## Calculated density, density of states near the Fermi level, lattice parameter a and Fermi velocity for crystals of the CsCl type

Calculated density, density of states near the Fermi level, lattice parameter a and Fermi velocity of 14 crystals of the CsCl type. Method optB88-vdW, program SIESTA.

```
crystal,density (g/cm³),DOS within 0.2 eV of the Fermi level (states/eV per atom),a (Å),mean Fermi velocity (×10⁵ m/s)
VW,13.286,0.8,3.0844,5.8
AlPt,12.246,0.3,3.1111,10.4
LuCd,9.967,0.8,3.6312,4.4
LuZn,9.740,0.9,3.4476,3.9
ZnFe,8.200,1.0,2.9064,3.0
TiPd,8.060,1.6,3.1677,3.5
AlRh,7.841,0.3,3.0186,5.4
TiCo,6.782,1.2,2.9681,3.1
LuMg,6.612,1.2,3.6852,3.5
BeNi,6.446,0.5,2.5933,4.5
MnSi,6.176,1.0,2.8156,3.8
AlCu,5.537,0.3,3.0055,9.5
LaMg,4.416,1.0,3.9445,3.8
LiMg,1.285,0.4,3.4306,9.3
```

No clear link between density of states near the Fermi level and lattice parameter a appears here.